## Comparing Fermi velocity and density of states near the Fermi level across crystals that contain indium

Here we look at 11 crystals that contain indium. Their Fermi velocity and density of states near the Fermi level were calculated with PBEsol+D3(BJ), using GPAW 26.7.0, and are given in the table. For the crystal structures we relied on a previous relaxation done with PBEsol. The mean atomic mass column is simply worked out from each formula.

```json
[
  {"crystal": "GaInSbP", "structure": "P3m1", "mean Fermi velocity (×10⁵ m/s)": 3.376, "mean atomic mass (u)": 84.32, "DOS within 0.2 eV of the Fermi level (states/eV per atom)": 0.157},
  {"crystal": "InSbAsP", "structure": "Pmm2", "mean Fermi velocity (×10⁵ m/s)": 7.353, "mean atomic mass (u)": 85.62, "DOS within 0.2 eV of the Fermi level (states/eV per atom)": 0.295},
  {"crystal": "GaInSe2", "structure": "P4/mmm", "mean Fermi velocity (×10⁵ m/s)": 8.418, "mean atomic mass (u)": 85.62, "DOS within 0.2 eV of the Fermi level (states/eV per atom)": 0.388},
  {"crystal": "InAuO2", "structure": "R-3m", "mean Fermi velocity (×10⁵ m/s)": 1.885, "mean atomic mass (u)": 85.95, "DOS within 0.2 eV of the Fermi level (states/eV per atom)": 0.168},
  {"crystal": "InAs", "structure": "C2/m", "mean Fermi velocity (×10⁵ m/s)": 10.632, "mean atomic mass (u)": 94.87, "DOS within 0.2 eV of the Fermi level (states/eV per atom)": 0.518},
  {"crystal": "InAgSe2", "structure": "R-3m", "mean Fermi velocity (×10⁵ m/s)": 4.730, "mean atomic mass (u)": 95.16, "DOS within 0.2 eV of the Fermi level (states/eV per atom)": 0.373},
  {"crystal": "In2CuSn", "structure": "C2/m", "mean Fermi velocity (×10⁵ m/s)": 11.373, "mean atomic mass (u)": 102.97, "DOS within 0.2 eV of the Fermi level (states/eV per atom)": 0.380},
  {"crystal": "InSb", "structure": "I-4m2", "mean Fermi velocity (×10⁵ m/s)": 12.069, "mean atomic mass (u)": 118.29, "DOS within 0.2 eV of the Fermi level (states/eV per atom)": 0.407},
  {"crystal": "InSb", "structure": "C2/m", "mean Fermi velocity (×10⁵ m/s)": 11.522, "mean atomic mass (u)": 118.29, "DOS within 0.2 eV of the Fermi level (states/eV per atom)": 0.514},
  {"crystal": "InBi", "structure": "P4/nmm", "mean Fermi velocity (×10⁵ m/s)": 6.614, "mean atomic mass (u)": 161.90, "DOS within 0.2 eV of the Fermi level (states/eV per atom)": 0.291},
  {"crystal": "InBi", "structure": "P4/mmm", "mean Fermi velocity (×10⁵ m/s)": 9.801, "mean atomic mass (u)": 161.90, "DOS within 0.2 eV of the Fermi level (states/eV per atom)": 0.532}
]
```

Crystals with a higher density of states near the Fermi level mostly also have a higher Fermi velocity. One case that goes against this is InBi (P4/mmm) compared with InSb (I-4m2). With a density of states near the Fermi level of 0.532 states/eV per atom against 0.407 states/eV per atom, InBi (P4/mmm) has the higher density of states near the Fermi level, but its Fermi velocity of 9.801 ×10⁵ m/s is lower than the 12.069 ×10⁵ m/s of InSb (I-4m2). InAgSe2 (0.373 states/eV per atom) and In2CuSn (0.380 states/eV per atom) hardly differ in density of states near the Fermi level. Their Fermi velocities, however, are 4.730 ×10⁵ m/s and 11.373 ×10⁵ m/s. The highest Fermi velocity we found belongs to InSb (I-4m2), at 12.069 ×10⁵ m/s. The lowest belongs to InAuO2, at 1.885 ×10⁵ m/s.